Results for crystals of space group C2/m: shear modulus, volume per atom and density

Scope: 16 crystals of space group C2/m. Quantities: shear modulus, volume per atom and density. Method: MACE-MPA-0+D3(BJ), run in MACE 0.3.16. Mean atomic mass is derived from the formula, not from the calculations.

| crystal | shear modulus (GPa) | mean atomic mass (u) | volume per atom (Å³) | density (g/cm³) |
|---|---|---|---|---|
| K2LaLuTe4 | 16.48 | 112.8 | 35.311 | 5.3 |
| Sc3Ga2InN6 | 119.14 | 39.4 | 11.002 | 6.0 |
| Hf2Zn2GeO8 | 23.46 | 53.0 | 12.261 | 7.2 |
| ZrHf4S10 | 25.28 | 75.1 | 21.663 | 5.8 |
| MgZnH4O4 | 42.84 | 15.8 | 8.081 | 3.2 |
| AlGaCu2O4 | 63.31 | 36.0 | 10.617 | 5.6 |
| As2Te3 | 15.56 | 106.5 | 28.234 | 6.3 |
| AlGaSe3 | 26.16 | 66.7 | 22.097 | 5.0 |
| AlIn2Cu3O6 | 44.16 | 45.3 | 12.648 | 5.9 |
| Cd2P2O7 | 39.64 | 36.3 | 12.722 | 4.7 |
| ScIn2Cu3O6 | 33.11 | 46.8 | 13.704 | 5.7 |
| RbK5Br6 | 8.07 | 63.4 | 36.137 | 2.9 |
| TiZnO3 | 69.80 | 32.2 | 11.481 | 4.7 |
| Mg2ZnCl6 | 17.55 | 36.3 | 21.616 | 2.8 |
| As2S3 | 12.67 | 49.2 | 21.785 | 3.8 |
| Ge3As2P | 28.64 | 66.5 | 22.219 | 5.0 |

Most crystals with a larger volume per atom show a lower shear modulus. The tendency does not hold for Ge3As2P and Mg2ZnCl6. Although Ge3As2P has the larger volume per atom, 22.219 Å³ against 21.616 Å³, its shear modulus of 28.64 GPa is higher than the 17.55 GPa of Mg2ZnCl6. Of all entries, Sc3Ga2InN6 has the highest shear modulus (119.14 GPa). The lowest belongs to RbK5Br6 (8.07 GPa). Mean shear modulus: 69.54 GPa for the 3 crystals that contain gallium, 29.02 GPa for the rest.